## Crystals of space group P2_1/c: density, Young's modulus and minimum optical phonon frequency

The table below lists the density, Young's modulus and minimum optical phonon frequency of 11 crystals of space group P2_1/c, all calculated with SevenNet-0 in SevenNet.

| crystal | density (g/cm³) | Young's modulus (GPa) | min. optical phonon at Γ (cm⁻¹) |
|---|---|---|---|
| LuTaO4 | 9.29 | 129.34 | 46 |
| TaRuO4 | 9.10 | 213.68 | -56 |
| NiPdGe2 | 8.51 | 57.32 | 31 |
| HfMoO4 | 7.47 | 167.34 | 85 |
| NbRuO4 | 6.74 | 180.29 | -90 |
| MgPdTe4 | 6.56 | 21.63 | 22 |
| Zn2SiSnO6 | 6.24 | 243.14 | 28 |
| Rb2SrSnBr6 | 3.61 | 15.96 | -53 |
| Na2CuGe2O6 | 3.56 | 44.85 | 36 |
| Rb2SrCaBr6 | 3.38 | 17.46 | 18 |
| Na2CuSi2O6 | 2.93 | 52.04 | 67 |

In these crystals, the minimum optical phonon frequency does not follow the density in any clear way. HfMoO4 has the highest minimum optical phonon frequency in the table, 85 cm⁻¹, while NbRuO4 has the lowest, -90 cm⁻¹.

Negative numbers in the phonon column do not describe real vibrations. They represent imaginary frequencies, which reveal that the structure is unstable in this form.